Defect formation energy and density of states near the Fermi level, point defects in crystals that contain titanium

The table below holds defect formation energy and density of states near the Fermi level for 11 point defects in crystals that contain titanium. All values were calculated with PBE using CP2K 2026.2.

```
crystal     crystal structure                                                                      defect  defect formation energy (eV)  DOS within 0.4 eV of the Fermi level (states/eV per atom)
TiAl3Ni2                P-3m1                                                Ni vacancy, cell of 23 atoms                         1.453                                                      0.763
Ti2TaNbSi4               Pmmm                                                Ta vacancy, cell of 31 atoms                         1.539                                                      0.595
Ti2TaAl8Ru               Amm2                           Al-on-Ti antisite (site 1 of 2), cell of 36 atoms                         1.849                                                      0.533
TiWN                     P31m                                          W-on-Ti antisite, cell of 27 atoms                         2.254                                                      0.487
TiNb3Al2C2               P3m1                                           Nb interstitial, cell of 33 atoms                         3.530                                                      0.424
TiMo3N4                 P-6m2                                  Mo vacancy (site 2 of 2), cell of 31 atoms                         1.082                                                      0.418
ZrTiNbN3                 I4mm  Nb-on-Ti antisite, −1% biaxial strain in the (001) plane, cell of 30 atoms                         1.396                                                      0.384
ZrTiN2                   R-3m                                            H interstitial, cell of 33 atoms                         1.759                                                      0.361
TiNbCN                    R3m                                           C-on-N antisite, cell of 28 atoms                         1.258                                                      0.334
HfTiN2                   Cmmm                                  Ti vacancy (site 2 of 2), cell of 23 atoms                         2.395                                                      0.320
Hf2TiWSi8                C222                                            C interstitial, cell of 25 atoms                         2.378                                                      0.316
```

The Nb interstitial in TiNb3Al2C2 has the highest defect formation energy in the table, 3.530 eV. The Mo vacancy in TiMo3N4 has the lowest, 1.082 eV. In this set, density of states near the Fermi level does not follow defect formation energy in any clear way.

Reference for the defect energies is the pure elements, with which atoms are exchanged. All defects are neutral.